The 11 crystals of space group C2/m that contain molybdenum in the table below were treated with PET-OMAD-S in UPET, and their calculated Poisson's ratio and longitudinal speed of sound are listed. Unlike the other columns, the mean atomic mass is obtained from the formula rather than from the calculations.

| crystal | Poisson's ratio | longitudinal speed of sound (km/s) | mean atomic mass (u) |
|---|---|---|---|
| Ta2WMo2 | 0.3533 | 4.7 | 147.53 |
| Ag2Mo3 | 0.3915 | 5.1 | 100.72 |
| Ti3Mo4 | 0.3678 | 5.4 | 75.34 |
| WMo6 | 0.3375 | 5.8 | 108.51 |
| HfMoN2 | 0.2553 | 6.6 | 75.61 |
| Hf3Ti2MoN6 | 0.2760 | 6.6 | 67.60 |
| W3Mo2Si10 | 0.1890 | 7.1 | 68.28 |
| ZrTi2Mo2N5 | 0.3683 | 7.2 | 44.89 |
| MoP2 | 0.2541 | 7.2 | 52.63 |
| HfMo3N4 | 0.2539 | 7.3 | 65.30 |
| NbMoSi4 | 0.2034 | 7.7 | 50.20 |

A higher Poisson's ratio is, on the whole, accompanied by a lower longitudinal speed of sound. The comparison of ZrTi2Mo2N5 with WMo6 runs counter to this trend. Although ZrTi2Mo2N5 has the higher Poisson's ratio of the two (0.3683 against 0.3375), its longitudinal speed of sound is higher (7.2 km/s against 5.8 km/s). A further exception is HfMo3N4: its Poisson's ratio of 0.2539 is higher than that of W3Mo2Si10 (0.1890), yet its longitudinal speed of sound, 7.3 km/s, is higher than the 7.1 km/s found for W3Mo2Si10.